We start with 8 crystals that contain fluorine. Their maximum atomic spin moments were calculated with PBEsol in VASP 6.6.1, and the table shows the results. Keep in mind that a different method, PBE, was used to relax the crystal structures before these calculations were done. The column with the mean atomic mass follows from the formula alone, not from the calculations.

```
crystal	max. spin moment of an atom (μB)	mean atomic mass (u)
Cs2CuF4 (I4/mmm)	0.70	57.9
Rb2IrF6 (P-3m1)	0.69	53.0
Cu2AgF4 (Cmmm)	0.40	44.4
Ni4S5F3 (Imm2)	1.18	37.7
K4CrPtF12 (R-3m)	1.90	35.1
CoF2 (rutile)	2.69	32.3
Fe4O3F5 (Amm2)	3.73	30.5
FeF3 (R-3c)	4.22	28.2
```

At one end of the range is FeF3, whose maximum atomic spin moment is largest in the table at 4.22 μB, and at the other end is Cu2AgF4, whose maximum atomic spin moment is smallest, at 0.40 μB. A larger maximum atomic spin moment and a lower mean atomic mass tend to go together in these crystals, even if not every crystal fits the pattern. Not every pair follows this pattern. Compare Cs2CuF4 and Cu2AgF4: Cs2CuF4 has the larger maximum atomic spin moment, 0.70 μB to 0.40 μB, and still its mean atomic mass, 57.9 u, is higher than the 44.4 u of Cu2AgF4.